Table of maximum shift of a host atom, outward shift of the neighbours, density of states near the Fermi level and defect formation energy, tin vacancies

Here are maximum shift of a host atom, outward shift of the neighbours, density of states near the Fermi level and defect formation energy of 7 tin vacancies. Every number comes from an LDA calculation in VASP.

```
crystal   crystal structure                                       defect  max. shift of a host atom (Å)  mean outward shift of neighbours (Å)  DOS within 0.4 eV of the Fermi level (states/eV per atom)  defect formation energy (eV)
Ta3SnS6            P6_3/mcm                 Sn vacancy, cell of 39 atoms                           0.20                                  -0.1                                                       0.36                          1.21
Ge2Sn                  P3m1   Sn vacancy (site 2 of 2), cell of 23 atoms                           0.57                                  -0.4                                                       0.30                          2.55
CuSn              NiAs type                 Sn vacancy, cell of 31 atoms                           0.08                                   0.0                                                       0.33                          1.80
CuSnO2                   Pm   Sn vacancy (site 3 of 3), cell of 23 atoms                           0.32                                   0.1                                                       0.42                          3.31
SrAg2Sn2             I4/mmm                 Sn vacancy, cell of 24 atoms                           1.28                                  -0.6                                                       0.43                          1.36
SiSn                   P3m1  Sn vacancy (next to 4 Sn), cell of 23 atoms                           0.61                                  -0.6                                                       0.31                          1.00
SiGe2Sn                 R3m   Sn vacancy (site 1 of 2), cell of 31 atoms                           0.66                                  -0.5                                                       0.24                          1.80
```

In most cases, the crystal with the larger maximum shift of a host atom has the smaller outward shift of the neighbours. The Sn vacancy in CuSnO2 goes against this: its maximum shift of a host atom is larger than that of the Sn vacancy in Ta3SnS6 (0.32 Å against 0.20 Å), yet its outward shift of the neighbours is larger (0.1 Å against -0.1 Å). The defects are neutral, and their energies are for atoms exchanged with the pure elements.